We consider 8 crystals of three elements. Their band gaps were computed in Quantum ESPRESSO 7.5 at the WC level and are listed below. The geometries were not relaxed with the same method. They had been relaxed with r2SCAN in advance. The mean atomic mass is not a result of the calculations. It follows directly from the formula.

```
crystal                    band gap (eV)  mean atomic mass (u)
Sc5AlN6 (P4/mmm)                     0.0                 27.98
TiVN2 (R-3m)                         0.0                 31.71
NbVN2 (P-6m2)                        0.0                 42.97
GaIn4N5 (I-4)                        0.0                 59.90
Sc2AlN3 (I4/mmm)                     0.2                 26.49
SrHfO3 (cubic perovskite)            3.7                 62.82
YScO3 (R-3c)                         3.8                 36.37
LaScO3 (R-3c)                        4.1                 46.37
```

For these crystals, the mean atomic mass and the band gap appear to be unrelated. We may divide the table into two groups. The 3 crystals that contain oxygen have a mean band gap of 3.9 eV. The others have one of 0.0 eV.